# Calculated band gaps for crystals that contain chlorine

This table covers band gaps for 12 crystals that contain chlorine. The numbers come from calculations. They were run in Quantum ESPRESSO with PBE. The structures came from an earlier relaxation. That relaxation used PBE+D3(BJ). The atomic mass values are not results of the calculations. They follow from the composition in the formula.

```
crystal     structure  band gap (eV)  mean atomic mass (u)
TaInCl8            P2           2.60                 57.94
CuRuPCl          Pmm2           0.00                 57.76
CuAsCl4          C2/m           0.33                 46.71
CuBiCl4          C2/m           0.67                 69.05
Ru2Br5Cl         Amm2           0.00                 79.64
CuSbCl4          C2/m           0.62                 54.52
NbFeAs2Cl2      P-6m2           0.00                 61.58
HfNCl            Pmmn           2.21                 75.98
FeCuPCl          Pmm2           0.00                 46.45
TaGaCl8            P2           2.73                 53.43
Sb2Br5Cl         Amm2           2.83                 84.81
YCl3             C2/m           4.53                 48.81
```

Here the band gap grows steadily: CuAsCl4 0.33 eV, CuSbCl4 0.62 eV, CuBiCl4 0.67 eV. The only change is one element, going down its group. In this set, the mean atomic mass does not follow the band gap in any clear way. 5 of the crystals contain copper. Their mean band gap is 0.32 eV. For the others it is 2.13 eV. Some crystals in this list exist only on paper. Whether the others can all be made is not shown by these calculations.